# Crystals of space group Im-3m that contain tungsten: density and mean nearest-neighbour distance

This brief covers 12 crystals of space group Im-3m that contain tungsten. For each, it gives density and mean nearest-neighbour distance. The values come from PBE calculations run in VASP.

| crystal | density (g/cm³) | mean nearest-neighbour distance (Å) |
|---|---|---|
| Au7W | 18.36 | 2.84 |
| Ta5W3 | 17.42 | 2.82 |
| Au5W3 | 18.57 | 2.82 |
| Ag5W3 | 13.36 | 2.80 |
| TaAg4W3 | 14.26 | 2.80 |
| NbW7 | 17.53 | 2.77 |
| Ti5W3 | 10.12 | 2.76 |
| W3Mo5 | 13.43 | 2.75 |
| WMo7 | 11.25 | 2.74 |
| CoW7 | 17.87 | 2.73 |
| K3W4O12 | 7.15 | 2.09 |
| ReW3O12 | 6.90 | 1.90 |

The density and the mean nearest-neighbour distance tend to rise together. Crystals with a higher density mostly have a larger mean nearest-neighbour distance. The trend fails for CoW7 and Ag5W3. By density, CoW7 is ahead: 17.87 g/cm³ against 13.36 g/cm³. By mean nearest-neighbour distance, the result is smaller for CoW7: 2.73 Å against 2.80 Å. Au7W has the largest mean nearest-neighbour distance in the table: 2.84 Å. ReW3O12 has the smallest: 1.90 Å.

Calculated volumes with PBE are usually slightly large. So the densities are slightly low.